Maximum zone-centre phonon frequency without LO shift and density of crystals of space group P-6m2

Values: maximum zone-centre phonon frequency without LO shift and density of 13 crystals of space group P-6m2, obtained from PET-OMAD-S calculations run in UPET 0.3.1. The mean atomic mass follows directly from the formula.

| crystal | mean atomic mass (u) | max. phonon at Γ, no LO shift (cm⁻¹) | density (g/cm³) |
|---|---|---|---|
| Li6BiP | 35 | 476.97 | 3.36 |
| CaAlGe | 47 | 373.73 | 3.48 |
| Mg4CuAs3 | 48 | 376.30 | 3.79 |
| Mg4AgAs3 | 54 | 321.23 | 4.08 |
| YZn3As2P | 67 | 384.98 | 4.37 |
| Zn3AlAs2P | 58 | 390.88 | 4.96 |
| Mg4AuAs3 | 65 | 298.88 | 4.99 |
| AlInGe4N2 | 58 | 585.27 | 5.69 |
| Ga2InCuO4 | 48 | 713.17 | 6.69 |
| SrTaSe2 | 107 | 254.50 | 6.93 |
| In5Hg | 129 | 106.00 | 8.48 |
| PtRu3 | 125 | 272.28 | 15.07 |
| PtIr3 | 193 | 204.47 | 22.38 |

Broadly, maximum zone-centre phonon frequency without LO shift and mean atomic mass run opposite, so a higher maximum zone-centre phonon frequency without LO shift usually means a lower mean atomic mass. Compare AlInGe4N2 and CaAlGe: the maximum zone-centre phonon frequency without LO shift is 585.27 cm⁻¹ against 373.73 cm⁻¹, so higher for AlInGe4N2, but the mean atomic mass of AlInGe4N2, 58 u, is higher than the 47 u of CaAlGe. Such calculations cannot tell whether each of these crystals can be made. Some exist only on paper.